### Log entry, point defects in crystals that contain palladium: distance to the site's neighbours and change in volume per atom

The table below lists the distance to the site's neighbours and change in volume per atom of 9 point defects in crystals that contain palladium, all calculated with PBE in CP2K.

```
crystal    crystal structure                                           defect  mean distance to neighbours (Å)  change in volume (%)
Cs4PdPtC4              P-3m1                                         8.33% Ba                             3.77                 −2.05
AuPd                    R-3m   25% Pt, +1% biaxial strain in the (0001) plane                             2.84                 −1.12
LaPd2Ge2                Fmmm  25% Al, +1.6% biaxial strain in the (110) plane                             2.54                 −0.41
CdPd5As               P4/mmm                                           20% Zn                             2.86                 −0.08
Al2AgPd              Heusler                                         6.25% Si                             2.73                  0.22
TiAlPdAs              Pmn2_1                                         12.5% Zn                             2.87                  0.39
TiPdSi2               P2_1/m                                           25% Nb                             2.67                  0.45
Ni3PdSi4                  Pm                                         6.25% In                             2.66                  2.31
Ga3Pd7                  C2/m                                         14.3% In                             2.93                  4.26
```

Of all the entries, Cs4PdPtC4 with 8.33% Ba has the largest distance to the site's neighbours, at 3.77 Å, and LaPd2Ge2 with 25% Al has the smallest, at 2.54 Å. Knowing the distance to the site's neighbours of a crystal here does not tell you much about its change in volume per atom.